Worked example: formation energy, transverse speed of sound and minimum optical phonon frequency of crystals that contain aluminium

We look at 7 crystals that contain aluminium. The table gives their formation energy, transverse speed of sound and minimum optical phonon frequency. The values were calculated in UPET with PET-OMat-S. The mean atomic mass is not a calculated result. It follows from the formula.

| crystal | structure | formation energy (eV/atom) | transverse speed of sound (km/s) | min. optical phonon at Γ (cm⁻¹) | mean atomic mass (u) |
|---|---|---|---|---|---|
| MnAlNiPd | P4mm | −0.4545 | 2.47 | 125 | 61.76 |
| HfZn2Al | P4/mmm | −0.3181 | 2.63 | 118 | 84.06 |
| Al3Cu3Ru4 | C2/m | −0.1559 | 2.85 | 40 | 67.59 |
| Al4Ga2SbAs5 | P3m1 | −0.3508 | 2.91 | 36 | 61.98 |
| HfAlC2 | P-6m2 | −0.0969 | 3.05 | 222 | 57.37 |
| Y3Sc2Al2N7 | R3m | −1.5319 | 4.49 | 74 | 36.33 |
| Al5GaN6 | R3 | −1.3067 | 5.72 | 198 | 24.06 |

Sort the crystals by mean atomic mass. The transverse speed of sound then mostly falls. So a higher mean atomic mass tends to mean a lower transverse speed of sound. Compare Al3Cu3Ru4 and MnAlNiPd. The mean atomic mass is higher for Al3Cu3Ru4, 67.59 u against 61.76 u. Still, the transverse speed of sound of Al3Cu3Ru4 is higher, 2.85 km/s against 2.47 km/s. Al5GaN6 has the highest transverse speed of sound in the table, 5.72 km/s. The lowest transverse speed of sound belongs to MnAlNiPd, with 2.47 km/s.